This table covers 15 crystals that contain aluminium. Its columns give the band gap and effective electron mass. The numbers come from r2SCAN calculations run in VASP. Before these calculations, the structures were relaxed. The method used for that step was PBEsol. One column is different from the others. The mean atomic mass comes from the formula, not from the calculations.

```
crystal        structure  band gap (eV)  mean atomic mass (u)  electron mass (mₑ)
YAlGa2N4            P3m1            2.4                  38.9               0.240
LaSc2AlO6          P-3m1            3.6                  35.2               0.859
AlIn6As3P4           R3m            0.7                  76.0               0.064
Mg2ZnAl2Si3N8         Pm            2.6                  22.8               0.380
AlInO3              R-3c            2.8                  38.0               0.307
MgAl4CdS8          F-43m            3.0                  35.8               0.417
Al2GaInO6             Pm            3.2                  33.5               0.328
AlIn3SbAsP2           Cm            0.3                  78.8               0.074
Al5AsP4              R3m            1.6                  33.4               0.324
LaAl2BiO6            R32            3.2                  49.8               0.329
AlInS3          P6_3/mmc            1.8                  47.6               0.188
Ga3AlN4               Pm            2.9                  36.5               0.221
YAl2GaN4            Pmm2            0.7                  33.6               0.336
Sc2AlInN4           P2/m            1.8                  36.0               0.524
Al3AsP2             P3m1            1.7                  36.3               0.327
```

There is a tendency in the table. Crystals with a higher mean atomic mass generally show a smaller effective electron mass. It holds for most crystals, but not necessarily for all. Take Sc2AlInN4 and Al5AsP4 as a counterexample. Their mean atomic mass values are 36.0 u and 33.4 u. Their effective electron mass values are 0.524 mₑ and 0.324 mₑ. So Sc2AlInN4 has the higher mean atomic mass, but its effective electron mass is larger.

LaSc2AlO6 and MgAl4CdS8 make an instructive pair. The mean atomic mass is 35.2 u for LaSc2AlO6 and 35.8 u for MgAl4CdS8. The effective electron mass, however, is 0.859 mₑ for LaSc2AlO6 and 0.417 mₑ for MgAl4CdS8. Which crystal has the largest effective electron mass? The answer is LaSc2AlO6, with 0.859 mₑ. The smallest effective electron mass is found for AlIn6As3P4, with 0.064 mₑ.

Not every crystal here has been made. Some exist only on paper, and calculations of this kind cannot tell us which ones can be.